We report surface energy and mean nearest-neighbour distance of 18 films with (11-20) faces, all computed with PET-OMAD-S using UPET.

```json
[
  {"crystal": "AlBN2(11-20)", "crystal structure": "R3m", "film": "8.5 Å", "surface energy (J/m²)": 1.3, "mean nearest-neighbour distance (Å)": 1.596},
  {"crystal": "B2PN(11-20)", "crystal structure": "R3m", "film": "4.4 Å", "surface energy (J/m²)": 1.1, "mean nearest-neighbour distance (Å)": 1.610},
  {"crystal": "SiSnC2(11-20)", "crystal structure": "P3m1", "film": "8.4 Å", "surface energy (J/m²)": 1.7, "mean nearest-neighbour distance (Å)": 1.938},
  {"crystal": "SnGeSiC(11-20)", "crystal structure": "P3m1", "film": "3.7 Å", "surface energy (J/m²)": 0.9, "mean nearest-neighbour distance (Å)": 1.997},
  {"crystal": "HfVWC3(11-20)", "crystal structure": "P3m1", "film": "9.4 Å", "surface energy (J/m²)": 3.1, "mean nearest-neighbour distance (Å)": 2.068},
  {"crystal": "MoN(11-20)", "crystal structure": "WC type", "film": "5.7 Å", "surface energy (J/m²)": 2.0, "mean nearest-neighbour distance (Å)": 2.070},
  {"crystal": "InN(11-20)", "crystal structure": "wurtzite", "film": "5.3 Å", "surface energy (J/m²)": 1.5, "mean nearest-neighbour distance (Å)": 2.089},
  {"crystal": "Zr2Hf2CN3(11-20)", "crystal structure": "R3m", "film": "4.8 Å", "surface energy (J/m²)": 3.2, "mean nearest-neighbour distance (Å)": 2.185},
  {"crystal": "MgS2(11-20)", "crystal structure": "R-3m", "film": "4.0 Å", "surface energy (J/m²)": 0.5, "mean nearest-neighbour distance (Å)": 2.203},
  {"crystal": "In2CN(11-20)", "crystal structure": "R-3m", "film": "10.0 Å", "surface energy (J/m²)": 1.3, "mean nearest-neighbour distance (Å)": 2.288},
  {"crystal": "LiGaSe2(11-20)", "crystal structure": "R3m", "film": "8.1 Å", "surface energy (J/m²)": 0.3, "mean nearest-neighbour distance (Å)": 2.351},
  {"crystal": "Zn2AsBr(11-20)", "crystal structure": "R3m", "film": "4.0 Å", "surface energy (J/m²)": 0.2, "mean nearest-neighbour distance (Å)": 2.365},
  {"crystal": "GaAlAs2(11-20)", "crystal structure": "R3m", "film": "10.1 Å", "surface energy (J/m²)": 0.7, "mean nearest-neighbour distance (Å)": 2.440},
  {"crystal": "Re(11-20)", "crystal structure": "hcp", "film": "9.7 Å", "surface energy (J/m²)": 3.5, "mean nearest-neighbour distance (Å)": 2.589},
  {"crystal": "WMo2(11-20)", "crystal structure": "P-3m1", "film": "9.0 Å", "surface energy (J/m²)": 3.2, "mean nearest-neighbour distance (Å)": 2.638},
  {"crystal": "LiCuPb(11-20)", "crystal structure": "P6_3/mmc", "film": "4.7 Å", "surface energy (J/m²)": 0.6, "mean nearest-neighbour distance (Å)": 2.691},
  {"crystal": "AuSn(11-20)", "crystal structure": "NiAs type", "film": "8.6 Å", "surface energy (J/m²)": 0.8, "mean nearest-neighbour distance (Å)": 2.786},
  {"crystal": "YSc2(11-20)", "crystal structure": "R-3m", "film": "6.7 Å", "surface energy (J/m²)": 1.1, "mean nearest-neighbour distance (Å)": 3.127}
]
```

Mean nearest-neighbour distance and surface energy show no clear relation in this table. Despite similar mean nearest-neighbour distances, 2.185 Å and 2.203 Å, the surface energy of Zr2Hf2CN3(11-20) (3.2 J/m²) differs clearly from that of MgS2(11-20) (0.5 J/m²).